## Density of states near the Fermi level and work function of films that contain vanadium

Here we list density of states near the Fermi level and work function for 17 films that contain vanadium. The calculations used LDA and were run in VASP 6.6.1. Before these calculations, all structures had been relaxed with PBEsol.

| crystal | crystal structure | film | DOS within 0.2 eV of the Fermi level (states/eV per atom) | work function (eV) |
|---|---|---|---|---|
| Ta2V7(111) | – | 8 Å, Ta at the surface | 1.47 | 3.7 |
| VW(010) | Cmmm | 4.4 Å | 1.40 | 4.9 |
| VGe2(0001) | P6_222 | 6.6 Å | 1.11 | 4.5 |
| V7W2(111) | – | 8 Å, W at the surface | 1.08 | 4.4 |
| Ti3VSi2(100) | – | 10 Å, V at the surface | 0.93 | 4.0 |
| V2Cr3Mo5(010) | – | 11 Å, V at the surface | 0.89 | 4.9 |
| VP(10-10) | NiAs type | 10.7 Å | 0.88 | 5.0 |
| Ti2VSi3(010) | Amm2 | 7.5 Å | 0.75 | 4.6 |
| TiVN2(110) | P4/mmm | 10.3 Å | 0.68 | 3.8 |
| TiVS2(010) | Pmc2_1 | 17.4 Å | 0.66 | 3.2 |
| TiVSi2Ge2(100) | C2 | 4.2 Å | 0.62 | 4.6 |
| NbVS4(010) | Cmmm | 16.6 Å | 0.62 | 5.6 |
| Ti3V2Si10(001) | – | 11 Å, V at the surface | 0.61 | 4.3 |
| NbVN2(110) | Cmc2_1 | 11.8 Å | 0.52 | 3.2 |
| Ta2VN3(10-11) | P-62m | 9.6 Å | 0.42 | 4.2 |
| Ti2VCN2(010) | Immm | 8.3 Å | 0.39 | 3.7 |
| TiVC2(110) | P4/mmm | 16.8 Å | 0.38 | 4.4 |

Knowing the work function of a crystal here does not help predict its density of states near the Fermi level.